# Band gap and effective electron mass of crystals that contain cadmium

For 6 crystals that contain cadmium, the band gap and effective electron mass were calculated with PBE+D3 in VASP 6.6.1 and collected in the table below. The crystal structures had been relaxed beforehand with PBEsol. Mean atomic masses were taken from the composition given by each formula and were not part of the calculated results.

| crystal | mean atomic mass (u) | band gap (eV) | electron mass (mₑ) |
|---|---|---|---|
| Zn3CdSe4O12 (P-1) | 40.8 | 3.48 | 0.7 |
| ZnCd3Se4O12 (P-1) | 45.5 | 3.33 | 0.7 |
| ZnBe6CdO8 (Imm2) | 22.5 | 2.90 | 0.5 |
| ZnIn4CdO8 (F-43m) | 54.6 | 1.20 | 0.2 |
| Zn2CdHgS4 (Cm) | 71.5 | 0.94 | 0.1 |
| Cd5TeSe2S2 (I-4m2) | 91.2 | 0.53 | 0.1 |

Of the crystals listed, Zn3CdSe4O12 had the largest band gap, 3.48 eV, and Cd5TeSe2S2 had the smallest band gap, 0.53 eV. The table showed a tendency for crystals of larger band gap to have a larger effective electron mass. Measured band gaps are usually larger than those obtained with PBE+D3, and the values recorded here were read with this in mind. Some of these crystals exist only on paper, and calculations of this kind did not show whether all of them can be made.